For 15 crystals that contain yttrium, we calculated the density and mean nearest-neighbour distance with PET-OMAD-S as implemented in UPET. The mean atomic mass follows from the formula alone and does not come from the calculations.

| crystal | structure | density (g/cm³) | mean atomic mass (u) | mean nearest-neighbour distance (Å) |
|---|---|---|---|---|
| Y3Pd4 | R-3 | 8.245 | 98.91 | 2.8248 |
| YRu2Si2 | I4/mmm | 7.107 | 69.44 | 2.5138 |
| YNb | WC type | 6.690 | 90.91 | 3.1664 |
| YTe | WC type | 6.354 | 108.25 | 3.0707 |
| LaYAl2O6 | R32 | 5.928 | 37.78 | 1.9899 |
| YGaN2 | Cm | 5.494 | 46.66 | 2.0372 |
| YSc2GaN4 | I4/mmm | 5.423 | 38.07 | 2.1709 |
| YSc5InN7 | Cm | 5.295 | 37.61 | 2.2238 |
| YSc3As4 | R-3m | 5.227 | 65.43 | 2.7356 |
| YB2 | P6/mmm | 5.172 | 36.84 | 2.1559 |
| CsYSe2 | R-3m | 5.061 | 94.94 | 3.0317 |
| K3La2YTe6 | C2/m | 4.731 | 104.13 | 3.1977 |
| YSc4AlN6 | C2 | 4.660 | 31.65 | 2.1902 |
| YAl2GaN4 | P-42m | 4.497 | 33.58 | 1.9712 |
| Y2C3N6 | C2/m | 3.599 | 27.08 | 1.4262 |

K3La2YTe6 shows the largest mean nearest-neighbour distance, 3.1977 Å. At the other end, Y2C3N6 has the smallest mean nearest-neighbour distance, 1.4262 Å. Crystals with a larger mean nearest-neighbour distance tend to have a higher mean atomic mass as well. A departure from this pattern appears for YSc4AlN6 and LaYAl2O6. The mean nearest-neighbour distance is larger for YSc4AlN6 (2.1902 Å) than for LaYAl2O6 (1.9899 Å), yet the mean atomic mass is lower for YSc4AlN6 (31.65 u) than for LaYAl2O6 (37.78 u). Whether all of these crystals can be made is not settled by such calculations. Some of them exist only on paper.